Computed density and mean nearest-neighbour distance of crystals of space group Fmm2

VASP 6.6.1 calculations with PBEsol give the density and mean nearest-neighbour distance of the 14 crystals of space group Fmm2 listed here. The column of mean atomic mass follows directly from each formula.

```
crystal	density (g/cm³)	mean atomic mass (u)	mean nearest-neighbour distance (Å)
Si3Ge2C3	4.2	33	1.99
Al2Ga2SbAs2P	4.4	62	2.43
Ga3InSb2P2	5.1	79	2.48
Al3CoCu2	5.5	44	2.43
CdAg2GeTe4	6.0	114	2.68
Si2Ge3Pb2C	6.5	88	2.20
Ga2Tl2Te3Se	7.3	126	2.75
In2AgSn2	8.0	115	3.00
Al3Cu2Pt	8.0	67	2.44
Ag2AuSn3	10.0	128	2.84
Zr5HfAgAu2	10.3	126	2.94
TiTa3Zn2Si2	10.7	97	2.74
Pd12Sn3Sb	11.6	110	2.77
Ta10SiGe5	14.1	138	2.60
```

Where the mean nearest-neighbour distance is larger, the mean atomic mass is usually higher too. The trend does not hold for In2AgSn2 and Ta10SiGe5: with a larger mean nearest-neighbour distance (3.00 Å against 2.60 Å), In2AgSn2 has a lower mean atomic mass (115 u against 138 u). The mean nearest-neighbour distance ranges from 1.99 Å for Si3Ge2C3 to 3.00 Å for In2AgSn2.